We calculated the band gaps for 10 crystals with the spinel structure that contain oxygen with TPSS in VASP 6.6.1, and the results are listed below. The crystal structures themselves come from an earlier relaxation with PBEsol, a separate method. Unlike the other columns, the mean atomic mass is not calculated from the crystal structure but from the formula alone.

```
crystal  band gap (eV)  mean atomic mass (u)
Mg2SiO4          5.125                 20.10
LiTi2O4          0.000                 23.81
Ti2MnO4          0.000                 30.67
VCr2O4           0.000                 31.28
MnCr2O4          0.847                 31.85
CdAl2O4          2.878                 32.91
Sc2CdO4          2.995                 38.05
ZnGa2O4          2.632                 38.40
Ga2CdO4          1.842                 45.12
In2CdO4          1.132                 58.01
```

If you compare the band gap with the mean atomic mass, no clear pattern shows up in this table.